## Table of mean nearest-neighbour distance, density and density of states near the Fermi level for crystals of space group P4/mmm that contain gold

We computed the mean nearest-neighbour distance, density and density of states near the Fermi level of 6 crystals of space group P4/mmm that contain gold with r2SCAN in GPAW. The values are listed below. The column with the mean atomic mass contains no calculated values. These follow from the formula of each crystal.

| crystal | mean atomic mass (u) | mean nearest-neighbour distance (Å) | density (g/cm³) | DOS within 0.2 eV of the Fermi level (states/eV per atom) |
|---|---|---|---|---|
| Cs2InAuI6 | 133.9 | 3.1673 | 5.277 | 0.103 |
| ZnAuH2 | 66.1 | 1.9268 | 8.684 | 0.128 |
| Ag6AuPd | 118.8 | 2.8706 | 11.572 | 0.220 |
| AuHg2 | 199.4 | 2.9078 | 13.359 | 0.237 |
| AgAu | 152.4 | 2.9034 | 14.425 | 0.278 |
| Cu2AuSn | 110.7 | 2.7847 | 11.636 | 0.286 |

The density of states near the Fermi level ranges from 0.103 states/eV per atom for Cs2InAuI6 to 0.286 states/eV per atom for Cu2AuSn. Looking down the table, one sees that the density of states near the Fermi level mostly follows the density: crystals with a higher density usually have a higher density of states near the Fermi level. A comparison of AuHg2 with Cu2AuSn runs against this tendency: AuHg2 has a higher density (13.359 g/cm³ against 11.636 g/cm³), and yet its density of states near the Fermi level, 0.237 states/eV per atom, is lower than the 0.286 states/eV per atom of Cu2AuSn.